**Table of density, mean nearest-neighbour distance and formation energy for crystals of space group P4/mmm**

For 11 crystals of space group P4/mmm, density, mean nearest-neighbour distance and formation energy were calculated with LDA in Quantum ESPRESSO and are given in the table. The mean atomic mass was derived from the formula alone.

```
crystal     density (g/cm³)  mean nearest-neighbour distance (Å)  mean atomic mass (u)  formation energy (eV/atom)
CaMg2AsN                3.6                                2.312                  35.5                     −1.0389
Cs2LiSbBr6              4.5                                2.868                  87.4                     −1.5488
CdNiF4                  6.2                                2.167                  41.2                     −1.8430
La2ScGaO6               6.8                                2.089                  48.8                     −3.3738
La2AlFeO6               7.2                                2.019                  45.7                     −3.2272
NiIrSi4                 7.3                                2.353                  60.5                     −0.5287
La2AlRuO6               7.5                                2.030                  50.2                     −3.0476
TiTaCo6                11.1                                2.472                  72.8                     −0.3172
LiIn2AgPt4             15.2                                2.746                 140.6                     −0.4697
ZnIn2AgPt4             15.8                                2.744                 147.9                     −0.4205
In2AgAuPt4             17.1                                2.802                 164.3                     −0.3353
```

The highest formation energy was found for TiTaCo6, at −0.3172 eV/atom. The lowest formation energy was that of La2ScGaO6, at −3.3738 eV/atom. Where the formation energy was higher, the mean nearest-neighbour distance was mostly larger too. TiTaCo6 and Cs2LiSbBr6 did not fit the tendency. TiTaCo6 had the higher formation energy, −0.3172 eV/atom against −1.5488 eV/atom, and still the smaller mean nearest-neighbour distance, 2.472 Å against 2.868 Å. Crystals that contain lanthanum, 3 in all, averaged −3.2162 eV/atom in formation energy, against −0.8128 eV/atom for the remaining ones.